**Computed density of states near the Fermi level and c-axis Drude plasma energy across crystals of space group R3m**

Here you will find 11 crystals of space group R3m with their density of states near the Fermi level and c-axis Drude plasma energy, each value calculated using PBEsol as implemented in the unnamed code.

```
crystal  DOS within 0.2 eV of the Fermi level (states/eV per atom)  c-axis Drude plasma energy (eV)
HfTaCN                                                       0.290                            5.637
ZrNbCN                                                       0.328                            5.223
In2SbN                                                       0.378                            3.011
TaNbVC2                                                      0.391                            5.208
Hf2PC                                                        0.480                            4.150
WMoC                                                         0.483                            5.306
ZrHfC                                                        0.499                            3.353
V2GaC                                                        0.518                            2.070
ZrTiC                                                        0.528                            2.872
V2AlC                                                        0.529                            2.182
TiMoN                                                        0.548                            4.135
```

By and large, the c-axis Drude plasma energy and the density of states near the Fermi level move in opposite directions here: where the c-axis Drude plasma energy is higher, the density of states near the Fermi level is usually lower. There are exceptions, WMoC among them. Its c-axis Drude plasma energy (5.306 eV) is higher than that of In2SbN (3.011 eV), while its density of states near the Fermi level (0.483 states/eV per atom) is higher than that of In2SbN (0.378 states/eV per atom).